A table of defect formation energy, maximum shift of a host atom and outward shift of the neighbours for point defects in crystals that contain carbon

This table lists the defect formation energy, maximum shift of a host atom and outward shift of the neighbours of 9 point defects in crystals that contain carbon. All values were calculated with PET-OMat-S in UPET.

```
crystal    crystal structure                                      defect  defect formation energy (eV)  max. shift of a host atom (Å)  mean outward shift of neighbours (Å)
Si2PbC3                 P3m1   C vacancy (site 3 of 6), cell of 35 atoms                         -1.86                          0.153                                  0.11
HfTa2NbC4               C2/m         Nb-on-Ta antisite, cell of 32 atoms                          0.27                          0.025                                  0.02
GeSiC2                 P-4m2  C vacancy (next to 4 Ge), cell of 31 atoms                          1.67                          0.021                                 -0.01
HfTiCN                   R3m           C-on-N antisite, cell of 28 atoms                          1.73                          0.020                                 -0.01
Zr2HfCN2               P-3m1                 C vacancy, cell of 23 atoms                          1.81                          0.070                                  0.07
Hf2CN                  P-3m1                 N vacancy, cell of 35 atoms                          2.70                          0.106                                  0.06
Ti2AlC              P6_3/mmc                 C vacancy, cell of 31 atoms                          2.95                          0.056                                  0.05
SiSnC2                  P3m1  Sn vacancy (site 2 of 2), cell of 31 atoms                          5.44                          0.114                                  0.08
TiTaNbC3                I4mm                Ti vacancy, cell of 29 atoms                          5.44                          0.061                                  0.05
```

Now compare maximum shift of a host atom and outward shift of the neighbours. Crystals with a larger maximum shift of a host atom mostly have a larger outward shift of the neighbours as well. This is a tendency, not a strict rule. Here is a case that breaks the rule. The N vacancy in Hf2CN has a maximum shift of a host atom of 0.106 Å, the C vacancy in Zr2HfCN2 one of 0.070 Å. So the maximum shift of a host atom is larger for the N vacancy in Hf2CN. Its outward shift of the neighbours is 0.06 Å, though, and that is smaller than 0.07 Å for the C vacancy in Zr2HfCN2. The defects are neutral. Their energies are for atoms exchanged with the pure elements.